# Table of ionisation energy and band gap for films that contain sulfur

Below are 13 films that contain sulfur. We calculated their ionisation energy and band gap with PBEsol, using SIESTA. We did not relax the structures with the same method. The relaxation was done before, with r2SCAN.

| crystal | crystal structure | film | ionisation energy (eV) | band gap (eV) |
|---|---|---|---|---|
| CsLuS2(11-20) | R-3m | 6.0 Å | 3.5 | 1.71 |
| LaSO(110) | Cmce | 8.0 Å | 3.6 | 1.98 |
| NaS(11-20) | P6_3/mmc | 8.9 Å | 3.7 | 1.38 |
| SrSnS2(010) | P2_1/c | 11.7 Å | 3.8 | 1.62 |
| Sn3TeSeS(11-20) | P3m1 | 8.5 Å | 4.5 | 0.83 |
| Cu2S(001) | P4_32_12 | 13.0 Å | 4.6 | 1.05 |
| MgPbSeS(11-20) | P-6m2 | 5.9 Å | 4.9 | 0.60 |
| Cu2GeS3(010) | Imm2 | 5.5 Å | 5.0 | 0.15 |
| CdBiS2Br(100) | C2/m | 13.3 Å | 5.0 | 0.82 |
| Zn5TeSeS3(010) | Imm2 | 5.9 Å | 5.2 | 1.62 |
| CdHgTeS(11-20) | R3m | 4.4 Å | 5.5 | 1.99 |
| BaZrS3(100) | Pnma | 7.1 Å | 5.9 | 1.55 |
| Li2GePbS4(100) | I-42m | 16.2 Å | 6.0 | 1.87 |

Plot band gap against ionisation energy for these crystals. The points show no clear pattern. The ionisation energy is highest for Li2GePbS4(100) (6.0 eV) and lowest for CsLuS2(11-20) (3.5 eV).